# Results for crystals of space group Cmmm: Young's modulus, bulk modulus, volume per atom and maximum zone-centre phonon frequency without LO shift

Using SevenNet-l3i5 in SevenNet 0.13.0, we calculate the Young's modulus, bulk modulus, volume per atom and maximum zone-centre phonon frequency without LO shift for each of 17 crystals of space group Cmmm. The table shows the values.

```
crystal    Young's modulus (GPa)  bulk modulus (GPa)  volume per atom (Å³)  max. phonon at Γ, no LO shift (cm⁻¹)
ZrTa2NbN4                  179.9              307.25                  11.2                                   521
TaW5                       231.8              306.11                  16.4                                   191
HfTa3O8                     91.9              247.65                  10.6                                   489
TiSiO4                     335.2              222.35                   9.3                                   794
TaNbO4                     188.6              221.33                  12.2                                   614
TiMo3                      116.4              218.49                  16.0                                   230
Zr2HfSiO8                  263.0              213.49                  11.7                                   777
Zr2NbSiO8                  246.7              211.00                  11.6                                   738
ZrHfN                      151.9              171.78                  16.0                                   473
AlCoCu2                    146.8              162.22                  12.2                                   368
ZrTeO4                     167.7              155.07                  14.0                                   621
NbAsO4                     185.4              138.77                  12.4                                   671
CoPdF4                      36.9              111.95                  13.1                                   462
LaLuMgGe2                   80.8               68.26                  23.7                                   217
Ba3LaSi8                    49.9               58.94                  24.4                                   350
ZnCdH4                      56.2               54.04                  10.2                                  1311
KBiF4                       28.4               26.76                  21.2                                   446
```

- The maximum zone-centre phonon frequency without LO shift ranges from 191 cm⁻¹ for TaW5 to 1311 cm⁻¹ for ZnCdH4.
- As a tendency, the table pairs a larger volume per atom with a lower maximum zone-centre phonon frequency without LO shift.
- NbAsO4 and HfTa3O8 go against this tendency: NbAsO4 has the larger volume per atom (12.4 Å³ against 10.6 Å³), yet its maximum zone-centre phonon frequency without LO shift is higher, 671 cm⁻¹ against 489 cm⁻¹.